The following table summarises Young's modulus, formation energy and bulk modulus for 10 crystals of space group C2 that contain oxygen. The values were computed in MACE 0.3.16 at the MACE-MPA-0 level.

\begin{tabular}{lrrr}
\hline
crystal & Young's modulus (GPa) & formation energy (eV/atom) & bulk modulus (GPa) \\
\hline
LaLuTa2O8 & 159.39 & -3.42 & 143.51 \\
Li4ZrTiO6 & 177.80 & -2.79 & 113.84 \\
TiSi2CO8 & 70.11 & -2.44 & 26.67 \\
CdSi2SnO7 & 159.12 & -2.34 & 145.96 \\
ZrTiGe4O12 & 105.57 & -2.31 & 79.02 \\
CdSi2GeO7 & 149.77 & -2.28 & 157.63 \\
CdSi2PbO7 & 127.80 & -2.10 & 118.47 \\
AuBiP2O7 & 54.19 & -1.80 & 60.24 \\
MgZn2CdO4 & 73.92 & -1.73 & 97.29 \\
Tl3Cu5O4 & 10.86 & -0.55 & 29.47 \\
\hline
\end{tabular}

Crystals with a higher bulk modulus tend to have a higher Young's modulus as well, though not without exceptions. An exception is seen for CdSi2GeO7 and Li4ZrTiO6: CdSi2GeO7 has the higher bulk modulus of the two (157.63 GPa against 113.84 GPa), yet its Young's modulus is lower (149.77 GPa against 177.80 GPa). If the table is divided, the 4 crystals that contain cadmium give a mean bulk modulus of 129.84 GPa, and the others give 75.46 GPa.